For 11 films with (010) faces, the table reports the density of states near the Fermi level and work function as calculated with optB86b-vdW in VASP. The geometries rest on a prior relaxation with PBE, a different method from the one used for the values.

```
crystal,crystal structure,film,DOS within 0.2 eV of the Fermi level (states/eV per atom),work function (eV)
PdSe2(010),Pa-3,12.5 Å,0.461,5.11
ZrTiN2(010),Pmmn,4.5 Å,0.513,3.00
GeSn(010),Fmmm,10.9 Å,0.517,4.35
Ni2SiGe(010),P2_1/m,5.1 Å,0.538,4.69
TiPtSi2(010),Pmc2_1,19.9 Å,0.572,4.88
InSb(010),Pmmn,12.2 Å,0.575,4.38
TaVP2(010),Imm2,9.9 Å,0.614,4.93
Ba5LaAl4Si4(010),–,"10 Å, La at the surface",0.734,3.17
Ba3Al2Si2(010),–,"10 Å, Ba at the surface",0.738,2.94
TiTaSiGe(010),Cm,5.4 Å,0.842,4.45
HfMo(010),Cmmm,7.4 Å,1.291,4.43
```

PdSe2(010) shows the largest work function in the table, at 5.11 eV, while Ba3Al2Si2(010) shows the smallest work function, at 2.94 eV. In these crystals, the density of states near the Fermi level does not follow the work function in any clear way. The work function hardly differs between GeSn(010) and HfMo(010), at 4.35 eV and 4.43 eV, while the density of states near the Fermi level differs clearly, at 0.517 states/eV per atom and 1.291 states/eV per atom.